**Computed Debye temperature, elastic constant C12, Young's modulus and mean nearest-neighbour distance of selected crystals of space group R3m**

The following table summarises the Debye temperature, elastic constant C12, Young's modulus and mean nearest-neighbour distance of 17 crystals of space group R3m, each calculated with PET-OMat-S as implemented in UPET.

```
crystal	elastic Debye temperature (K)	C12 (GPa)	Young's modulus (GPa)	mean nearest-neighbour distance (Å)
GaIn6As6P	248.13	31.61	68.73	2.624
MgAl4As4Se	351.65	37.76	84.05	2.485
ZnGeAsP	267.23	57.59	61.26	2.413
Ti4NiPt3Ge4	333.46	110.08	159.27	2.529
ZnAlSbS	288.99	31.71	67.32	2.443
Zr2Nb3C2N3	629.67	151.46	353.46	2.244
Ge4SnTe4S	191.96	21.72	44.03	2.823
VInC2	375.42	118.80	111.27	1.960
VTlC2	320.54	111.26	115.73	1.981
WSi4C5	734.08	135.38	327.00	1.908
Hg5Te4Se	139.20	21.55	36.78	2.832
Zr2Ti2VN5	708.69	150.55	351.19	2.169
Mg5Hg3Se4S4	208.06	36.31	42.46	2.554
Al5As3P2	430.14	44.81	106.75	2.426
ZrTiWC2	510.82	109.12	295.81	2.170
ZrHf2Ge2O10	453.78	167.58	190.54	2.088
InBSbN	338.64	52.37	110.73	1.901
```

Looking down the table, one sees that the mean nearest-neighbour distance mostly runs opposite to the elastic constant C12: crystals with a higher elastic constant C12 usually have a smaller mean nearest-neighbour distance. Zr2Nb3C2N3 is an exception to this trend: its elastic constant C12 is higher than that of InBSbN (151.46 GPa against 52.37 GPa), yet its mean nearest-neighbour distance is larger (2.244 Å against 1.901 Å). The largest mean nearest-neighbour distance in the table belongs to Hg5Te4Se, with 2.832 Å, and the smallest mean nearest-neighbour distance to InBSbN, with 1.901 Å.